## Results for oxygen-doped crystals: substitution energy, distance to the site's neighbours and change in volume per atom

The substitution energy, distance to the site's neighbours and change in volume per atom shown here for 15 oxygen-doped crystals come from PBEsol calculations run in VASP 6.6.1.

```
crystal   crystal structure                                                               defect  substitution energy (eV)  mean distance to neighbours (Å)  change in volume (%)
In3As2N                P3m1                                            O-doped, cell of 24 atoms                      -3.0                            2.530                   3.3
ZrMoN2                P-6m2                                            O-doped, cell of 36 atoms                      -1.2                            2.398                   0.9
In4CN3                Pm-3m                                            O-doped, cell of 32 atoms                      -6.1                            2.380                  -0.1
EuF2               fluorite                                            O-doped, cell of 24 atoms                      -0.3                            2.358                  -1.4
ScInN2                 R-3m  O-doped, +1.2% biaxial strain in the (0001) plane, cell of 28 atoms                      -1.8                            2.357                   0.5
Hf2CN                  R-3m                                            O-doped, cell of 28 atoms                      -3.2                            2.336                  -0.5
Sc2InN3                Immm                                            O-doped, cell of 30 atoms                      -2.4                            2.322                   0.0
HfTiN2               P4/mmm                                            O-doped, cell of 32 atoms                      -1.6                            2.314                   0.4
YScAl2N4               R-3m                                            O-doped, cell of 32 atoms                      -2.7                            2.263                  -0.6
AlGa5As6                 R3                                            O-doped, cell of 24 atoms                      -1.2                            2.204                  -3.5
ZrTiN                Pmn2_1                                            O-doped, cell of 24 atoms                      -1.5                            2.178                  -0.1
WN                 wurtzite                                            O-doped, cell of 36 atoms                      -1.7                            2.107                  -0.1
Sn3N4                  P31c                                            O-doped, cell of 28 atoms                      -2.5                            2.086                   1.4
Al4PN3                   Pm                                            O-doped, cell of 32 atoms                      -0.7                            1.981                   0.6
V3Ga3N8                 P-6                                            O-doped, cell of 28 atoms                      -2.3                            1.890                   0.3
```

There is no clear connection between the distance to the site's neighbours and the substitution energy for these crystals. Among these, O-doped EuF2 has the highest substitution energy (-0.3 eV) and O-doped In4CN3 has the lowest substitution energy (-6.1 eV).